The table gives calculated values of the lattice parameter a, Poisson's ratio and longitudinal speed of sound for 8 crystals of the CsCl type. The calculations were done in SevenNet with SevenNet-0.

| crystal | a (Å) | Poisson's ratio | longitudinal speed of sound (km/s) |
|---|---|---|---|
| AlFe | 2.871 | 0.2941 | 7.316 |
| NiGe | 2.950 | 0.4858 | 4.133 |
| AlRu | 3.007 | 0.3533 | 5.697 |
| GaIr | 3.065 | 0.4560 | 3.905 |
| TaMo | 3.235 | 0.4155 | 4.636 |
| ScPt | 3.308 | 0.4690 | 3.610 |
| InPd | 3.309 | 0.4562 | 3.600 |
| ScAg | 3.446 | 0.4168 | 3.883 |

Of the crystals in the table, AlFe has the highest longitudinal speed of sound, at 7.316 km/s, and InPd has the lowest longitudinal speed of sound, at 3.600 km/s. On the whole, the lattice parameter a tends to be smaller where the longitudinal speed of sound is higher. AlRu and NiGe go against this tendency. AlRu has the higher longitudinal speed of sound of the two (5.697 km/s against 4.133 km/s), but its lattice parameter a (3.007 Å) is larger than that of NiGe (2.950 Å).